Using HSE06@PBE as implemented in GPAW, we obtain the maximum gap near the Fermi level and maximum atomic spin moment of 13 point defects in crystals that contain oxygen, shown in the table. A relaxation with PBE provides the crystal structures used here.

```
crystal      crystal structure                                      defect  max. gap near the Fermi level (eV)  max. spin moment of an atom (μB)
ZrO2                    P2_1/c                  Cl-doped, cell of 24 atoms                               4.547                             0.195
MgBe3O4                     Cm  Be vacancy (site 1 of 3), cell of 31 atoms                               4.436                             0.311
GeO2                  P4_12_12                  Al-doped, cell of 24 atoms                               4.163                             0.121
Al2O3                     R-3c                   N-doped, cell of 40 atoms                               4.064                             0.267
Zr3HfO8                  I-42m                   N-doped, cell of 24 atoms                               3.103                             0.231
Li2MgPbP2O8                P-3                                     4.17% N                               2.843                             0.273
Si2GeO6                     C2                                     4.17% H                               2.710                             0.211
KIO4                    I4_1/a                  Se-doped, cell of 24 atoms                               2.637                             0.145
MgMo2P2O10                  P1   P vacancy (site 1 of 2), cell of 29 atoms                               2.469                             0.788
Ba2LaTaO6                  R-3                                     8.33% N                               1.954                             0.263
HfO2                    P2_1/c                   P-doped, cell of 24 atoms                               1.931                             0.262
WMoPb2O8                   I-4                  In-doped, cell of 24 atoms                               1.771                             0.279
Mg2Se3C2O3                  C2                   P-doped, cell of 30 atoms                               1.553                             0.221
```

Of all crystals listed, the P vacancy in MgMo2P2O10 shows the largest maximum atomic spin moment, at 0.788 μB, while Al-doped GeO2 shows the smallest, at 0.121 μB. Knowing the maximum gap near the Fermi level of a crystal here says little about its maximum atomic spin moment. Averaged over the 4 crystals that contain magnesium, the maximum atomic spin moment is 0.398 μB, compared with 0.219 μB for the rest.